**Table of band gaps for crystals that contain oxygen**

We calculated the band gaps of 15 crystals that contain oxygen with PBE+rVV10L in VASP 6.6.1. The results are collected in the table below. The crystal structures were relaxed beforehand with a different method, PBEsol. The mean atomic mass follows from the chemical formula alone, so it is not a calculated result.

```
crystal               structure  band gap (eV)  mean atomic mass (u)
SiO2                   P4_32_12          5.402                 20.03
ZrHf3O8                   I-42m          4.434                 62.89
Zr3HfO8                   I-42m          4.183                 48.35
HfO2                     P2_1/c          3.976                 70.16
SrCaHf2O6                P4/mmm          3.737                 58.07
La2Y2ScAl3O12               P-4          3.537                 38.68
ZrTiO4                   Pmn2_1          3.348                 33.85
Ca2SnO4                    Pbam          2.860                 37.55
ZrTi3O8                   P-4m2          2.091                 30.23
Ba2SrTi3O9                 Amm2          2.068                 43.32
Hf3GeO8                   P-4m2          1.160                 61.34
CaRuO3         cubic perovskite          0.000                 37.83
SrRuO3                     Imma          0.000                 47.34
SrCaIr3O8                   R3m          0.000                 64.03
HfTi2PbO6                P4/mmm          0.000                 57.74
```

Although SrCaHf2O6 and HfTi2PbO6 are almost equal in mean atomic mass (58.07 u, 57.74 u), they differ clearly in band gap (3.737 eV, 0.000 eV). There is no clear trend linking the mean atomic mass to the band gap in this set of crystals.